The band gap and formation energy given here for 7 crystals of space group C2 came from PBEsol calculations run in Quantum ESPRESSO. The column of mean atomic mass was derived from the chemical formula alone and was not calculated.

| crystal | mean atomic mass (u) | band gap (eV) | formation energy (eV/atom) |
|---|---|---|---|
| ZnCdCu4Sn2S8 | 57.87 | 0.00 | -0.4619 |
| Al8Cu3Ir | 49.89 | 0.00 | -0.3042 |
| In5As3P2 | 86.08 | 0.00 | -0.1999 |
| Hf3Si3N8 | 52.27 | 1.76 | -1.3375 |
| Ca2SiGeSn2O10 | 36.14 | 3.02 | -2.3875 |
| Pb3As2O8 | 69.19 | 3.32 | -1.3061 |
| NaLiTaNbO6 | 39.98 | 3.94 | -2.6258 |

A higher formation energy tended to go with a smaller band gap in this table. Pb3As2O8 and Hf3Si3N8 did not fit this. The formation energy of Pb3As2O8 was higher (-1.3061 eV/atom against -1.3375 eV/atom), but its band gap, 3.32 eV, was larger than the 1.76 eV of Hf3Si3N8.

Whether every crystal in this data set can be made was not shown by these calculations. Some are known only on paper.